For this part of the report, 15 films that contain sulfur were calculated with PET-OMAD-S in UPET, and their surface energy and mean nearest-neighbour distance are given in the table.

| crystal | crystal structure | film | surface energy (J/m²) | mean nearest-neighbour distance (Å) |
|---|---|---|---|---|
| Al2CS(11-20) | R3m | 6.9 Å | 1.262 | 1.993 |
| Cu2S(001) | P4_32_12 | 10.4 Å | 0.587 | 2.216 |
| ZnS(11-20) | R3m | 7.6 Å | 0.481 | 2.261 |
| Cd3SeS2(11-20) | P-3m1 | 3.9 Å | 0.458 | 2.496 |
| Cd5SeS4(11-20) | R3m | 6.3 Å | 0.427 | 2.482 |
| Pb5Se3S2(110) | C2/m | 8.2 Å | 0.426 | 2.754 |
| Cd2HgS3(11-20) | P3m1 | 6.2 Å | 0.387 | 2.471 |
| TiSnS4(110) | Imma | 5.0 Å | 0.350 | 2.343 |
| Cd4SeS3(11-20) | P3m1 | 8.5 Å | 0.348 | 2.486 |
| GePbSeS(100) | Pmn2_1 | 4.0 Å | 0.271 | 2.646 |
| Zn2TeS(11-20) | P3m1 | 6.1 Å | 0.266 | 2.351 |
| Sn5Se4S(11-20) | R-3m | 4.2 Å | 0.226 | 2.709 |
| InTlS2(100) | I4/mcm | 3.9 Å | 0.209 | 2.658 |
| Cd2TeS(11-20) | P3m1 | 8.7 Å | 0.203 | 2.553 |
| CsKS(110) | half-Heusler | 13.7 Å | 0.200 | 3.240 |

CsKS(110) had the largest mean nearest-neighbour distance of all the crystals, 3.240 Å, whereas the mean nearest-neighbour distance of Al2CS(11-20) was the smallest, 1.993 Å. I found that a higher surface energy usually went together with a smaller mean nearest-neighbour distance. This did not hold for Pb5Se3S2(110) and Zn2TeS(11-20). The surface energy of Pb5Se3S2(110) was higher, 0.426 J/m² against 0.266 J/m², yet its mean nearest-neighbour distance was larger, 2.754 Å against 2.351 Å.